**Calculated values of work function and density of states near the Fermi level for films that contain antimony**

Using SIESTA 5.4.2 with PBE, I obtained the work function and density of states near the Fermi level of 17 films that contain antimony, listed in the table below. All calculations used structures that had previously been relaxed with PBEsol.

```
crystal            crystal structure                     film  work function (eV)  DOS within 0.2 eV of the Fermi level (states/eV per atom)
SrCu2Sb2(100)                 P4/nmm                    9.0 Å                 3.8                                                      0.394
PdSbSe(001)                    P2_13                    9.5 Å                 4.7                                                      0.417
InAuSb2(11-20)                  P3m1                    4.3 Å                 4.7                                                      0.780
Ga2Pd4SbAs(100)                    –   7 Å, As at the surface                 4.5                                                      0.480
Ti5Sn2Sb8(101)                     –  11 Å, Sn at the surface                 3.8                                                      0.638
LaYSb2(001)                        –  12 Å, La at the surface                 3.5                                                      0.156
TiSb2(101)                         –  11 Å, Sb at the surface                 4.0                                                      0.609
LaSbTe(100)                   P4/nmm                   10.9 Å                 4.1                                                      0.438
InPd2Sb(100)                  Pmn2_1                    5.9 Å                 4.3                                                      0.556
NiSbS(001)                     P2_13                    8.8 Å                 4.5                                                      0.448
Mn2NiAuSb2(11-20)                R3m                    8.6 Å                 4.2                                                      0.376
GaPd2Sb(100)                       –   7 Å, Sb at the surface                 4.4                                                      0.439
Na2Li4InSb(10-10)               R-3m                    6.9 Å                 2.7                                                      0.393
Al5Sb2P3(110)                      –  10 Å, Sb at the surface                 4.1                                                      0.088
La2Sb(100)                    I4/mmm                    9.1 Å                 2.0                                                      1.259
Ba3Mn6Sb2P4(101)                   –  11 Å, Sb at the surface                 4.1                                                      0.692
CoAuSb4(110)                    P2/m                    6.3 Å                 4.4                                                      0.466
```

Within this set, the density of states near the Fermi level and the work function vary without any evident connection. I obtain the highest density of states near the Fermi level for La2Sb(100), with 1.259 states/eV per atom, and the lowest for Al5Sb2P3(110), with 0.088 states/eV per atom.